**Minimum direct gap, effective electron mass and effective hole mass of crystals that contain selenium**

The table below lists the minimum direct gap, effective electron mass and effective hole mass of 10 crystals that contain selenium, calculated with MS2 in VASP. Each crystal structure was first relaxed with r2SCAN, and the calculations were then performed on the relaxed structures. The mean atomic mass needs no calculation, since it follows from the formula alone.

```
crystal	structure	minimum direct gap (eV)	electron mass (mₑ)	mean atomic mass (u)	hole mass (mₑ)
Mg4Te3Se	P-4m2	2.77	0.252	69.87	0.5
Zn2SeS	P3m1	1.80	0.156	60.45	0.4
In2BiSe4	P4/nnc	1.95	0.324	107.79	1.5
Zn6Te4SeS	C222	1.32	0.116	84.48	0.2
Zn4Te3Se	P-4m2	1.36	0.105	90.41	0.2
Mg2SeS	P3m1	3.37	0.257	39.91	0.9
Mg2HgSe2S	Cmc2_1	2.00	0.221	73.20	0.5
YVSe4	I4_1/amd	0.74	0.620	75.96	0.9
Mg2PbSe2S	Cmc2_1	2.61	0.959	74.30	1.2
Cd6Te4SeS	C222	0.82	0.083	107.99	0.2
```

As the mean atomic mass becomes higher, the minimum direct gap mostly becomes smaller, with some exceptions. In2BiSe4 and YVSe4 go against this tendency. The mean atomic mass is higher for In2BiSe4 (107.79 u) than for YVSe4 (75.96 u), whereas the minimum direct gap of In2BiSe4, 1.95 eV, is larger than that of YVSe4, 0.74 eV. The minimum direct gap ranges from 0.74 eV for YVSe4 to 3.37 eV for Mg2SeS. A similar mean atomic mass does not imply a similar minimum direct gap. For In2BiSe4 and Cd6Te4SeS the mean atomic masses are 107.79 u and 107.99 u, whereas the minimum direct gaps are 1.95 eV and 0.82 eV.